### Table of Fermi velocity and formation energy for crystals of space group P3m1

This table covers 9 crystals of space group P3m1. Its columns give the Fermi velocity and formation energy. The numbers come from PBE calculations run in the unnamed plane-wave code.

```
crystal  mean Fermi velocity (×10⁵ m/s)  formation energy (eV/atom)
InCuO2                             1.88                       -0.83
TiAlRh                             2.29                       -0.46
VWN2                               2.29                       -0.48
TiWCN                              2.30                       -0.67
TiAlNi                             2.34                       -0.21
HfNbCN                             2.93                       -0.70
HfTaCN                             3.12                       -0.71
TaNbN2                             3.32                       -0.75
MoSiC2                             3.65                        0.25
```

Next, compare the formation energy with the Fermi velocity. In this table, the two show no clear relation. Let us start with the Fermi velocity. MoSiC2 has the highest Fermi velocity in the table, at 3.65 ×10⁵ m/s. InCuO2 has the lowest, at 1.88 ×10⁵ m/s. Take the 4 crystals that contain carbon. Their Fermi velocity averages 3.00 ×10⁵ m/s. The other crystals average 2.42 ×10⁵ m/s.